The table below lists the maximum atomic spin moment, mean nearest-neighbour distance and density of 6 crystals of three elements, which I calculated with r2SCAN in the unnamed code.

```
crystal	structure	max. spin moment of an atom (μB)	mean nearest-neighbour distance (Å)	density (g/cm³)
FeCo4Ni4	I4/mmm	3.00	2.4478	9.044
NiRuGe	P4/nmm	1.18	2.4059	9.796
Co2CuGe2	Pmma	0.73	2.3911	8.625
MoSnO4	I4_1md	1.32	2.0225	6.550
Na2CuF4	P2_1/c	0.77	2.0125	3.666
GeFe2O4	spinel	3.46	1.8749	5.599
```

As a rule in this table, a higher density goes together with a larger mean nearest-neighbour distance. NiRuGe and FeCo4Ni4 go against this. NiRuGe has the higher density of the two, 9.796 g/cm³ compared with 9.044 g/cm³, but its mean nearest-neighbour distance, 2.4059 Å, is smaller than the 2.4478 Å of FeCo4Ni4. Of all entries, FeCo4Ni4 comes out with the largest mean nearest-neighbour distance (2.4478 Å). The smallest mean nearest-neighbour distance is that of GeFe2O4, at 1.8749 Å.